I calculated the band gaps of 15 crystals that contain germanium with r2SCAN in GPAW and list the results in the table below. The structures used here had been relaxed beforehand with rev-vdW-DF2, a different method. The mean atomic mass is taken from the formula of each crystal and does not come from the computations.

```
crystal       structure  band gap (eV)  mean atomic mass (u)
Si3GeSnC3          P3m1           0.00                    39
Ge2Sn2AsS2Cl         Pm           0.45                    70
Ge2PBr           Pmn2_1           1.28                    64
GeSnS2           P2_1/m           0.89                    64
Ge2SeS           P2_1/m           1.13                    64
GeSnO2           P4/nmm           1.08                    56
ScGaGe2Te5         P3m1           0.00                   100
GeBi3SbTe7         P3m1           0.52                   143
V2Ge2O5           P-3m1           0.00                    36
Si3Ge2Sn3C4        P3m1           0.00                    53
GaGe2BiTe5         P3m1           0.00                   118
Ge4TeSe2S            Pm           0.74                    76
Si4Ge3Pb2C3        P3m1           0.00                    65
GeSnS2           Cmc2_1           0.97                    64
Ge2BiSbTe5         P3m1           0.40                   124
```

In these data, knowing the band gap of a crystal says little about its mean atomic mass. Averaged over the 3 crystals that contain carbon, the band gap is 0.00 eV. The remaining crystals average 0.62 eV.